# Survey of mean nearest-neighbour distance and Young's modulus in crystals that contain germanium

Each row gives the calculated mean nearest-neighbour distance and Young's modulus for one of 8 crystals that contain germanium. The calculations used PBEsol, run in VASP.

| crystal | mean nearest-neighbour distance (Å) | Young's modulus (GPa) |
|---|---|---|
| Ca2Ge (antifluorite) | 3.0820 | 61.1 |
| GeSn2Te2Se (P3m1) | 2.9413 | 67.5 |
| Ge3Pb (P-4m2) | 2.5554 | 72.2 |
| GeSnTe2 (P4/mmm) | 3.0538 | 90.6 |
| Si10GeSn (Pm) | 2.3714 | 136.7 |
| GeSn4C3 (P-43m) | 2.2746 | 141.6 |
| Si7Ge (Amm2) | 2.3567 | 148.6 |
| Hf2SiGeO8 (P2/m) | 1.8907 | 318.6 |

Crystals with a larger mean nearest-neighbour distance tend to have a lower Young's modulus. The trend does not hold for GeSnTe2 against GeSn2Te2Se. Although GeSnTe2 has a larger mean nearest-neighbour distance, 3.0538 Å compared with 2.9413 Å, its Young's modulus of 90.6 GPa is higher than the 67.5 GPa of GeSn2Te2Se. The 3 crystals that contain silicon have a mean Young's modulus of 201.3 GPa, against 86.6 GPa for the others.